The table lists maximum shift of a host atom and gap between filled and empty levels for 13 oxygen interstitials, calculated with PBE in the unnamed code.

```
crystal     crystal structure                                                                       defect  max. shift of a host atom (Å)  gap between filled and empty levels (eV)
HfTiPb2O6                P4mm                                             O interstitial, cell of 31 atoms                            0.7                                     2.714
ScInSiGeO7                 P1                                             O interstitial, cell of 34 atoms                            0.9                                     2.640
ZrTi3O8                    Cm                                             O interstitial, cell of 49 atoms                            0.7                                     2.354
SiGe5N8                    Pm                                             O interstitial, cell of 29 atoms                            0.5                                     1.864
CsTlSnF6                 P3m1                                             O interstitial, cell of 28 atoms                            1.3                                     1.654
Li2PdO2                  Immm                                             O interstitial, cell of 46 atoms                            0.4                                     0.706
MnNiO3                    R-3                                             O interstitial, cell of 41 atoms                            0.7                                     0.656
WMoO6                    P4mm                                             O interstitial, cell of 33 atoms                            0.2                                     0.533
CsFeS2                   Immm                                             O interstitial, cell of 33 atoms                            0.2                                     0.483
Ba2MnO3                  C2/c                                             O interstitial, cell of 25 atoms                            1.0                                     0.374
KBa3Ru2O9            P6_3/mmc                                             O interstitial, cell of 31 atoms                            1.8                                     0.000
In5As3P2                 Imm2                                             O interstitial, cell of 31 atoms                            0.6                                     0.000
SiGe4Sn3                   Cm  O interstitial, −0.5% biaxial strain in the (11-20) plane, cell of 33 atoms                            0.6                                     0.000
```

The data show no clear dependence of gap between filled and empty levels on maximum shift of a host atom.